We list below the maximum shift of a host atom and maximum gap near the Fermi level of 9 point defects in crystals that contain silicon. None of these numbers is measured: all come from r2SCAN calculations run in VASP.

\begin{tabular}{lrrrr}
\hline
crystal & crystal structure & defect & max. shift of a host atom (Å) & max. gap near the Fermi level (eV) \\
\hline
Hf2Si3C5 & P3m1 & Si-on-C antisite (site 4 of 5), cell of 30 atoms & 0.293 & 1.059 \\
SiGe3 & P3m1 & Si-on-Ge antisite (site 3 of 9), cell of 36 atoms & 0.045 & 0.343 \\
Si9Ge & R3m & Ge-on-Si antisite (site 2 of 9), cell of 30 atoms & 0.035 & 0.714 \\
Si7SnC8 & Pm & Si vacancy (site 1 of 7), cell of 31 atoms & 0.307 & 1.198 \\
Ti5SiN8 & I-4 & Si-on-Ti antisite (site 1 of 2), cell of 28 atoms & 0.155 & 1.403 \\
Si3As4 & P-43m & Si interstitial, cell of 57 atoms & 1.918 & 0.415 \\
Si5SnC6 & P3m1 & C vacancy (site 2 of 6), cell of 47 atoms & 0.135 & 0.449 \\
Si7Ge & Cm & Ge vacancy, cell of 31 atoms & 0.657 & 0.824 \\
Si6Ge & R3m & Si-on-Ge antisite (site 2 of 2), cell of 42 atoms & 0.036 & 0.732 \\
\hline
\end{tabular}

Of all the crystals in the table, the Si interstitial in Si3As4 has the largest maximum shift of a host atom, 1.918 Å, and the Ge-on-Si antisite in Si9Ge the smallest, 0.035 Å. The maximum shift of a host atom and the maximum gap near the Fermi level do not appear to be related in any clear way here.